## Density of states near the Fermi level and Fermi velocity of elemental crystals

Elk calculations with WC provided the density of states near the Fermi level and Fermi velocity of the 12 elemental crystals in the table. The crystal structures were relaxed beforehand with PBE, a different method from the one used for these values.

```json
[
  {"crystal": "Zn (hcp)", "DOS within 0.2 eV of the Fermi level (states/eV per atom)": 0.2, "mean Fermi velocity (×10⁵ m/s)": 13.83},
  {"crystal": "Ag (fcc)", "DOS within 0.2 eV of the Fermi level (states/eV per atom)": 0.3, "mean Fermi velocity (×10⁵ m/s)": 13.82},
  {"crystal": "Au (fcc)", "DOS within 0.2 eV of the Fermi level (states/eV per atom)": 0.3, "mean Fermi velocity (×10⁵ m/s)": 13.14},
  {"crystal": "Tl (hcp)", "DOS within 0.2 eV of the Fermi level (states/eV per atom)": 0.4, "mean Fermi velocity (×10⁵ m/s)": 10.68},
  {"crystal": "Ge (Pm-3m)", "DOS within 0.2 eV of the Fermi level (states/eV per atom)": 0.5, "mean Fermi velocity (×10⁵ m/s)": 14.13},
  {"crystal": "Hf (hcp)", "DOS within 0.2 eV of the Fermi level (states/eV per atom)": 0.8, "mean Fermi velocity (×10⁵ m/s)": 3.54},
  {"crystal": "Ir (fcc)", "DOS within 0.2 eV of the Fermi level (states/eV per atom)": 0.9, "mean Fermi velocity (×10⁵ m/s)": 7.75},
  {"crystal": "Pd (bcc)", "DOS within 0.2 eV of the Fermi level (states/eV per atom)": 1.3, "mean Fermi velocity (×10⁵ m/s)": 4.62},
  {"crystal": "Nb (bcc)", "DOS within 0.2 eV of the Fermi level (states/eV per atom)": 1.5, "mean Fermi velocity (×10⁵ m/s)": 5.54},
  {"crystal": "Ca (bcc)", "DOS within 0.2 eV of the Fermi level (states/eV per atom)": 1.6, "mean Fermi velocity (×10⁵ m/s)": 3.02},
  {"crystal": "V (bcc)", "DOS within 0.2 eV of the Fermi level (states/eV per atom)": 1.8, "mean Fermi velocity (×10⁵ m/s)": 3.90},
  {"crystal": "Pd (hcp)", "DOS within 0.2 eV of the Fermi level (states/eV per atom)": 2.5, "mean Fermi velocity (×10⁵ m/s)": 2.37}
]
```

Ge has the highest Fermi velocity in the table, 14.13 ×10⁵ m/s. The lowest value, 2.37 ×10⁵ m/s, belongs to Pd (hcp). In general, the density of states near the Fermi level is lower where the Fermi velocity is higher. Nb and Hf are one exception. Nb has the higher Fermi velocity of the two, 5.54 ×10⁵ m/s compared with 3.54 ×10⁵ m/s, while its density of states near the Fermi level, 1.5 states/eV per atom, is higher than that of Hf, 0.8 states/eV per atom.